# Ionisation energy, electron affinity and minimum direct gap in a set of films that contain silicon

For 6 films that contain silicon, the table lists the ionisation energy, electron affinity and minimum direct gap as computed with PBEsol+D3(BJ). I ran all calculations in VASP 6.6.1. All structures were relaxed with PBEsol prior to the calculations reported here.

```
crystal         crystal structure             film  ionisation energy (eV)  electron affinity (eV)  minimum direct gap (eV)
SiGe3Sn2(010)                  Cm  8.4 Å, H-capped                   4.494                    3.56                      1.1
SiGe2Pb(11-20)                R3m            4.2 Å                   4.700                    4.42                      0.6
ZnSiN2(11-20)                P3m1            4.6 Å                   5.612                    4.47                      1.1
Si3N4(0001)                P6_3/m            5.8 Å                   6.241                    3.98                      2.3
SiO2(110)                  C222_1           13.1 Å                   6.964                    4.91                      2.0
Si2GeN4(001)               P2_1/m           13.6 Å                   7.276                    4.16                      3.2
```

As a rule, though not without exceptions, the crystals with a larger minimum direct gap are also those whose ionisation energy is higher. An exception is found for SiGe3Sn2(010) and SiGe2Pb(11-20): the minimum direct gap of SiGe3Sn2(010) is larger (1.1 eV against 0.6 eV), yet its ionisation energy is lower (4.494 eV against 4.700 eV).